## Mean nearest-neighbour distance and band gap of crystals that contain zinc

Using revPBE+D3(BJ) in VASP, we calculated the mean nearest-neighbour distance and band gap of 10 crystals that contain zinc, and the results are listed below. Mean atomic mass needs no calculation of the crystal. It is fixed by the formula. Band gaps from revPBE+D3(BJ) usually come out smaller than measured ones.

| crystal | mean nearest-neighbour distance (Å) | band gap (eV) | mean atomic mass (u) |
|---|---|---|---|
| MgZnAgSn (F-43m) | 2.9021 | 0.0 | 79.07 |
| ZnCdTeSe (R3m) | 2.5362 | 0.9 | 96.09 |
| ZnHgTeS (R3m) | 2.4516 | 0.0 | 106.41 |
| Zn2SeS (P-4m2) | 2.3572 | 1.8 | 60.45 |
| Zn2SeS (Cm) | 2.3473 | 1.8 | 60.45 |
| Cu2ZnSnS4 (I-42m) | 2.2984 | 0.2 | 54.93 |
| Zn3CdF8 (Pm-3m) | 2.2315 | 3.2 | 38.38 |
| MgZnO2 (R-3m) | 2.1094 | 2.7 | 30.42 |
| MgZnO2 (P3m1) | 1.9782 | 1.9 | 30.42 |
| MgZnO2 (Pmn2_1) | 1.9748 | 1.8 | 30.42 |

- Crystals with a higher mean atomic mass tend to have a smaller band gap, though there are exceptions.
- Counterexample: Zn3CdF8, mean atomic mass 38.38 u, band gap 3.2 eV, against MgZnO2 (P3m1), mean atomic mass 30.42 u, band gap 1.9 eV. The mean atomic mass is higher for Zn3CdF8, the band gap larger.
- The 3 crystals that contain oxygen have a mean band gap of 2.1 eV. The rest average 1.1 eV.